**Table of density, mean nearest-neighbour distance and band gap for crystals that contain oxygen**

Quantum ESPRESSO 7.5 was used to calculate the density, mean nearest-neighbour distance and band gap of 10 crystals that contain oxygen with PBEsol, and the results were entered in the table. Unlike the other columns, the mean atomic mass was derived from the formula rather than calculated.

<table>
<tr><th>crystal</th><th>structure</th><th>density (g/cm³)</th><th>mean atomic mass (u)</th><th>mean nearest-neighbour distance (Å)</th><th>band gap (eV)</th></tr>
<tr><td>RbRu4O8</td><td>I4/m</td><td>6.71</td><td>48</td><td>2.0254</td><td>0.000</td></tr>
<tr><td>Ba2CdHgO4</td><td>P4/mmm</td><td>6.68</td><td>81</td><td>2.2238</td><td>0.000</td></tr>
<tr><td>LaScTa2O8</td><td>C222</td><td>6.35</td><td>56</td><td>2.0053</td><td>2.522</td></tr>
<tr><td>InCu3O2</td><td>R-3m</td><td>6.13</td><td>56</td><td>1.9358</td><td>0.000</td></tr>
<tr><td>ReMoO6</td><td>P4mm</td><td>5.86</td><td>47</td><td>1.8358</td><td>0.000</td></tr>
<tr><td>K2TiWO6</td><td>P4/mmm</td><td>5.61</td><td>41</td><td>2.0783</td><td>0.000</td></tr>
<tr><td>La2CrO6</td><td>I-42m</td><td>5.07</td><td>47</td><td>1.9815</td><td>2.320</td></tr>
<tr><td>Ca2Zn2S3O</td><td>Pmm2</td><td>3.83</td><td>40</td><td>2.4038</td><td>1.587</td></tr>
<tr><td>Li4SiGeO6</td><td>Cm</td><td>3.04</td><td>19</td><td>1.7562</td><td>4.190</td></tr>
<tr><td>K2O</td><td>antifluorite</td><td>2.49</td><td>31</td><td>2.7337</td><td>1.912</td></tr>
</table>

The band gap of a crystal here gave no useful indication of its mean nearest-neighbour distance. K2O showed the largest mean nearest-neighbour distance in the table (2.7337 Å), while the smallest mean nearest-neighbour distance, 1.7562 Å, was found for Li4SiGeO6. The band gaps from PBEsol were likely to be smaller than measured ones, which is usual for this method.